**Crystals that contain lead: refractive index and volume per atom**

Below are the refractive index and volume per atom of 8 crystals that contain lead. The values come from PBEsol calculations done in the unnamed code, not from measurement.

```
crystal      structure  long-wavelength refractive index  volume per atom (Å³)
Cs3Sr2PbCl9      P-3m1                               1.7                 35.46
Pb2SO5            C2/m                               2.0                 15.57
Sr4SnPbO8         C2/m                               2.1                 15.37
MgPb2Br6         P-31m                               2.2                 31.60
MgTi2PbO6         Pmm2                               2.3                 12.67
HfPbO3             R3m                               2.4                 14.24
Pb5Br8Cl2         P4/n                               2.5                 29.36
Cd2Pb2Te3Se       P3m1                               3.0                 37.77
```

Sorting by the refractive index does not put the volume per atom in any recognisable order here. Averaged over the 4 crystals that contain oxygen, the volume per atom is 14.46 Å³. For the rest it is 33.55 Å³.